We calculate the maximum atomic spin moment, degree of spin polarisation near the Fermi level and density of states near the Fermi level of 8 crystals of space group R-3m with LAK, running VASP, and collect the results in this table. Before these calculations, we relax all crystal structures with PBEsol. The mean atomic mass does not come from the calculations. It follows directly from the formula.

```
crystal  max. spin moment of an atom (μB)  mean atomic mass (u)  degree of spin polarisation (%)  DOS within 0.2 eV of the Fermi level (states/eV per atom)
MnMo                                  3.0                 75.44                               23                                                        1.1
Co3Rh                                 2.0                 69.93                               66                                                        0.8
FeNi                                  2.8                 57.27                               67                                                        0.7
FeCo                                  2.8                 57.39                               68                                                        0.7
Co3Ru                                 2.0                 69.47                               26                                                        0.7
Ru6GeSn                               1.1                 99.72                               15                                                        0.6
Co2Cu3                                2.0                 61.70                               46                                                        0.5
K4CuAs2                               0.2                 52.83                               96                                                        0.4
```

Crystals with a higher degree of spin polarisation near the Fermi level mostly have a lower mean atomic mass. Compare Co3Rh with Co3Ru: Co3Rh has a higher degree of spin polarisation near the Fermi level (66 % against 26 %), and still its mean atomic mass is higher (69.93 u against 69.47 u).